Computed maximum atomic spin moment and mean nearest-neighbour distance of films that contain fluorine

For 11 films that contain fluorine we computed the maximum atomic spin moment and mean nearest-neighbour distance at the PBEsol level in Quantum ESPRESSO. The results are given in the following table.

| crystal | crystal structure | film | max. spin moment of an atom (μB) | mean nearest-neighbour distance (Å) |
|---|---|---|---|---|
| K2MnF4(001) | I4/mmm | 13.1 Å | 4.11 | 2.253 |
| MgFeF4(100) | Cmmm | 10.0 Å | 3.45 | 1.977 |
| FeF2(001) | rutile | 7.1 Å | 3.38 | 1.936 |
| AlFeF5(100) | Immm | 7.2 Å | 3.30 | 1.804 |
| CrF2(001) | P2_1/c | 4.7 Å | 2.99 | 1.959 |
| NaCoF4(010) | Cmmm | 3.6 Å | 2.98 | 1.965 |
| Li2MnO2F(010) | Cc | 8.7 Å | 2.97 | 1.884 |
| CoF2(100) | rutile | 6.9 Å | 2.53 | 1.957 |
| VF2(001) | rutile | 4.9 Å | 2.18 | 1.987 |
| BaNiF4(010) | Cmc2_1 | 7.2 Å | 1.63 | 2.082 |
| Li2CrF6(100) | P4_2/mnm | 9.1 Å | 1.60 | 1.808 |

In this table there is no clear relation between the mean nearest-neighbour distance and the maximum atomic spin moment. With mean nearest-neighbour distances of 1.804 Å and 1.808 Å, AlFeF5(100) and Li2CrF6(100) are almost level, but the maximum atomic spin moment separates them clearly: 3.30 μB against 1.60 μB.